### Ionisation energy, electron affinity and minimum direct gap for a set of films with (110) faces

This table holds the ionisation energy, electron affinity and minimum direct gap of 15 films with (110) faces. All values were computed in GPAW at the revPBE level. Structural relaxation was done first, with PBE, and the calculations here were run on the resulting structures.

| crystal | crystal structure | film | ionisation energy (eV) | electron affinity (eV) | minimum direct gap (eV) |
|---|---|---|---|---|---|
| SiO2(110) | C222_1 | 13.2 Å | 6.0 | 4.3 | 1.686 |
| InAgS2(110) | I-42d | 8.4 Å | 5.7 | 4.5 | 1.237 |
| CdSe(110) | zinc blende | 11.0 Å | 5.6 | 4.3 | 1.285 |
| SrCO3(110) | Pnma | 11.2 Å | 5.4 | 2.0 | 3.506 |
| GaP(110) | zinc blende | 11.7 Å | 5.3 | 4.0 | 1.881 |
| CdTe(110) | zinc blende | 4.7 Å | 5.3 | 3.0 | 2.229 |
| GaCuS2(110) | I-42d | 7.6 Å | 5.2 | 3.9 | 1.386 |
| CuInS2(110) | I-42d | 7.9 Å | 5.0 | 4.3 | 0.700 |
| AlCuTe2(110) | I-42d | 6.5 Å | 4.9 | 4.5 | 0.508 |
| GaSb(110) | zinc blende | 4.4 Å | 4.8 | 3.8 | 1.331 |
| Ga2SbP(110) | – | 9 Å, P at the surface | 4.7 | 4.3 | 0.582 |
| CuBr(110) | zinc blende | 12.1 Å | 4.6 | 3.0 | 1.576 |
| PbTe(110) | rock salt | 11.6 Å | 4.5 | 4.1 | 0.553 |
| SiGeSn2(110) | C2/m | 18.3 Å, H-capped | 4.3 | 4.0 | 0.400 |
| TiPtSi(110) | half-Heusler | 10.4 Å | 4.1 | 3.9 | 0.160 |

Crystals with a higher ionisation energy mostly have a larger minimum direct gap as well, though not in every case. This does not hold for InAgS2(110) against CuBr(110). With 5.7 eV its ionisation energy is higher than the 4.6 eV of CuBr(110), but its minimum direct gap is smaller: 1.237 eV compared with 1.576 eV. Of the crystals in the table, SrCO3(110) has the largest minimum direct gap, 3.506 eV, and TiPtSi(110) the smallest, 0.160 eV.